Band gap and volume per atom of crystals of space group Cmc2_1

We calculated the band gap and volume per atom of 11 crystals of space group Cmc2_1 with PBE in GPAW. The table gives the values.

```json
[
  {"crystal": "PdPt2Te3", "band gap (eV)": 0.000, "volume per atom (Å³)": 22.1},
  {"crystal": "WP2", "band gap (eV)": 0.000, "volume per atom (Å³)": 14.9},
  {"crystal": "CuGe2N3", "band gap (eV)": 0.000, "volume per atom (Å³)": 11.7},
  {"crystal": "Si5Ge", "band gap (eV)": 0.441, "volume per atom (Å³)": 22.6},
  {"crystal": "TaTlO4", "band gap (eV)": 0.863, "volume per atom (Å³)": 14.3},
  {"crystal": "MgZnCdO3", "band gap (eV)": 0.955, "volume per atom (Å³)": 13.6},
  {"crystal": "Al2InAs3", "band gap (eV)": 0.991, "volume per atom (Å³)": 25.3},
  {"crystal": "K3BiS4", "band gap (eV)": 1.216, "volume per atom (Å³)": 31.1},
  {"crystal": "Li2S3", "band gap (eV)": 1.440, "volume per atom (Å³)": 19.4},
  {"crystal": "SiSb2O5", "band gap (eV)": 2.760, "volume per atom (Å³)": 14.1},
  {"crystal": "Hf2N2O", "band gap (eV)": 3.276, "volume per atom (Å³)": 20.6}
]
```

- The volume per atom ranged from 11.7 Å³ for CuGe2N3 to 31.1 Å³ for K3BiS4, so these two crystals had the smallest and the largest volume per atom in the set.
- Within this set, knowing the band gap of a crystal said little about its volume per atom.
- Averaged over the 4 crystals that contain oxygen, the volume per atom was 15.7 Å³. For the other crystals, the mean was 21.0 Å³.